Table contents: density, volume per atom and band gap of 10 crystals that contain nitrogen, from RPBE calculations performed with GPAW.

| crystal | structure | density (g/cm³) | volume per atom (Å³) | band gap (eV) |
|---|---|---|---|---|
| HfN | rock salt | 13.358 | 11.96 | 0.0 |
| HfCrN2 | P4/mmm | 9.800 | 10.95 | 0.0 |
| HfTiN2 | P4/mmm | 9.566 | 11.04 | 0.0 |
| NbN | rock salt | 8.168 | 10.87 | 0.0 |
| VN | rock salt | 6.008 | 8.98 | 0.0 |
| AlGa2N3 | I-4m2 | 4.845 | 11.91 | 2.0 |
| GaAlN2 | P3m1 | 4.443 | 11.65 | 2.5 |
| Y3AlN4 | P-43m | 4.397 | 16.51 | 0.8 |
| Sc2GaN3 | P3m1 | 3.957 | 14.11 | 2.2 |
| ScAlN2 | P3m1 | 3.233 | 12.84 | 3.1 |

The data show a general trend of density falling with increasing band gap. Compared with Y3AlN4, AlGa2N3 has a larger band gap (2.0 eV against 0.8 eV), while its density is higher (4.845 g/cm³ against 4.397 g/cm³). Crystals that contain aluminium (4 in total) show a mean band gap of 2.1 eV, compared with 0.4 eV for the others. RPBE generally underestimates band gaps relative to experiment.